The table lists gap between filled and empty levels, defect formation energy and maximum shift of a host atom for 8 point defects in crystals that contain oxygen. All values were calculated with PBEsol in Quantum ESPRESSO 7.5.

```
crystal     crystal structure                             defect  gap between filled and empty levels (eV)  defect formation energy (eV)  max. shift of a host atom (Å)
CaSO4                  P6_222   S interstitial, cell of 37 atoms                                      1.26                         2.702                          4.318
Al4GeO8                  C2/m  Al interstitial, cell of 27 atoms                                      0.18                         1.315                          1.935
Ba2ZnGe2O7            P-42_1m  Ge interstitial, cell of 25 atoms                                      2.05                         3.006                          1.472
PbTiO3                   P4mm  Pb interstitial, cell of 31 atoms                                      0.00                         7.185                          1.020
TiSnPb2O6                I4mm  Sn interstitial, cell of 31 atoms                                      0.00                         7.058                          0.987
GaAgO2                   R-3m       Ga vacancy, cell of 27 atoms                                      0.00                         7.696                          0.193
KPd2O3                   R-3m        O vacancy, cell of 23 atoms                                      0.05                         2.212                          0.158
KTaO3        cubic perovskite        K vacancy, cell of 34 atoms                                      0.00                         4.484                          0.030
```

Crystals with a larger gap between filled and empty levels mostly have a lower defect formation energy. The Ge interstitial in Ba2ZnGe2O7 and the Al interstitial in Al4GeO8 go against this: the Ge interstitial in Ba2ZnGe2O7 has the larger gap between filled and empty levels of the two (2.05 eV against 0.18 eV), yet its defect formation energy is higher, 3.006 eV against 1.315 eV.